This table holds effective electron mass, band gap and effective hole mass for 11 crystals that contain aluminium. The values come from vdW-DF-C09 calculations run in SIESTA 5.4.2. The geometries were taken from an earlier relaxation with r2SCAN. The column for mean atomic mass is taken from the formula, not from the calculations.

```json
[
  {"crystal": "CaZrAl2O6 (R32)", "electron mass (mₑ)": 1.4, "band gap (eV)": 3.7, "mean atomic mass (u)": 28.13, "hole mass (mₑ)": 0.98},
  {"crystal": "BaZrAl2O6 (R32)", "electron mass (mₑ)": 1.4, "band gap (eV)": 3.0, "mean atomic mass (u)": 37.85, "hole mass (mₑ)": 1.01},
  {"crystal": "ZrAl2PbO6 (R32)", "electron mass (mₑ)": 1.3, "band gap (eV)": 2.1, "mean atomic mass (u)": 44.84, "hole mass (mₑ)": 1.26},
  {"crystal": "Y2Al3InN6 (C2/m)", "electron mass (mₑ)": 0.4, "band gap (eV)": 1.3, "mean atomic mass (u)": 38.13, "hole mass (mₑ)": 0.47},
  {"crystal": "Al3InAs4 (Amm2)", "electron mass (mₑ)": 0.1, "band gap (eV)": 1.3, "mean atomic mass (u)": 61.93, "hole mass (mₑ)": 0.19},
  {"crystal": "Y2ScAl2InN6 (C2/m)", "electron mass (mₑ)": 0.4, "band gap (eV)": 1.0, "mean atomic mass (u)": 39.63, "hole mass (mₑ)": 0.37},
  {"crystal": "Al5GaIn2As8 (Imm2)", "electron mass (mₑ)": 0.1, "band gap (eV)": 0.8, "mean atomic mass (u)": 64.60, "hole mass (mₑ)": 0.17},
  {"crystal": "Y2Sc2AlInN6 (Cm)", "electron mass (mₑ)": 0.4, "band gap (eV)": 0.8, "mean atomic mass (u)": 41.13, "hole mass (mₑ)": 0.48},
  {"crystal": "Al8Sb3As2P3 (Pm)", "electron mass (mₑ)": 0.3, "band gap (eV)": 0.6, "mean atomic mass (u)": 51.49, "hole mass (mₑ)": 0.25},
  {"crystal": "Al3Ga3In2As8 (C2)", "electron mass (mₑ)": 0.1, "band gap (eV)": 0.5, "mean atomic mass (u)": 69.95, "hole mass (mₑ)": 0.12},
  {"crystal": "Al7InSb3As2P3 (Pm)", "electron mass (mₑ)": 0.3, "band gap (eV)": 0.5, "mean atomic mass (u)": 56.98, "hole mass (mₑ)": 0.23}
]
```

The effective hole mass ranges from 0.12 mₑ for Al3Ga3In2As8 up to 1.26 mₑ for ZrAl2PbO6. There is a tendency for the effective hole mass to be larger in crystals whose effective electron mass is larger.

Compare CaZrAl2O6 with ZrAl2PbO6. With 1.4 mₑ, CaZrAl2O6 has a larger effective electron mass than ZrAl2PbO6 (1.3 mₑ), and still its effective hole mass of 0.98 mₑ is smaller than that of ZrAl2PbO6, which is 1.26 mₑ. The 3 crystals that contain oxygen have a mean effective hole mass of 1.08 mₑ. The others average 0.28 mₑ.